# Results for crystals that contain tantalum: formation energy, entropy at 298 K, Poisson's ratio and heat capacity at 300 K

We ran PBEsol calculations in VASP 6.6.1 for 6 crystals that contain tantalum, and the table shows the resulting formation energy, entropy at 298 K, Poisson's ratio and heat capacity at 300 K.

| crystal | structure | formation energy (eV/atom) | entropy at 298 K (J/(K·mol of atoms)) | Poisson's ratio | isobaric heat capacity at 300 K (J/(K·mol of atoms)) |
|---|---|---|---|---|---|
| TaGaCu2 | Heusler | 0.09 | 39 | 0.425 | 25 |
| TaW2 | I4/mmm | -0.11 | 33 | 0.303 | 24 |
| TaSiAs | P4/nmm | -0.59 | 26 | 0.238 | 23 |
| BaTaO3 | cubic perovskite | -2.99 | 23 | 0.283 | 21 |
| TaMoC2 | P-3m1 | -0.12 | 20 | 0.247 | 20 |
| YScTa2O8 | P2 | -3.31 | 19 | 0.334 | 19 |

- As a rule of thumb for this set, the higher the entropy at 298 K, the higher the formation energy, with some exceptions.
- An example that goes the other way: the entropy at 298 K of TaSiAs (26 J/(K·mol of atoms)) is higher than that of TaMoC2 (20 J/(K·mol of atoms)), and still TaSiAs has a lower formation energy, -0.59 eV/atom compared with -0.12 eV/atom.
- Of all entries, YScTa2O8 has the lowest formation energy and TaGaCu2 the highest, at -3.31 eV/atom and 0.09 eV/atom respectively.